The table below lists the volume per atom and Poisson's ratio of 6 crystals that contain cadmium, calculated with PBEsol in the unnamed plane-wave code.

| crystal | volume per atom (Å³) | Poisson's ratio |
|---|---|---|
| AlCd2AuSe4 (I-42m) | 25.9 | 0.378 |
| ZnCdHgSe3 (P3m1) | 26.4 | 0.357 |
| ZnCdO2 (R3m) | 13.8 | 0.405 |
| BeCd4Se5 (I-4) | 25.3 | 0.342 |
| MgZnCdO3 (Cm) | 13.1 | 0.382 |
| ZnCd2Te3 (Cmc2_1) | 31.9 | 0.334 |

For most pairs of crystals, the one with the higher Poisson's ratio has the smaller volume per atom. The trend does not hold for AlCd2AuSe4 and BeCd4Se5. Although the Poisson's ratio of AlCd2AuSe4 is higher, at 0.378 compared with 0.342, its volume per atom is larger: 25.9 Å³ against 25.3 Å³. The 3 crystals that contain selenium have a mean volume per atom of 25.9 Å³, while the others average 19.6 Å³. Among these crystals, ZnCd2Te3 has the largest volume per atom, at 31.9 Å³, and MgZnCdO3 the smallest, at 13.1 Å³.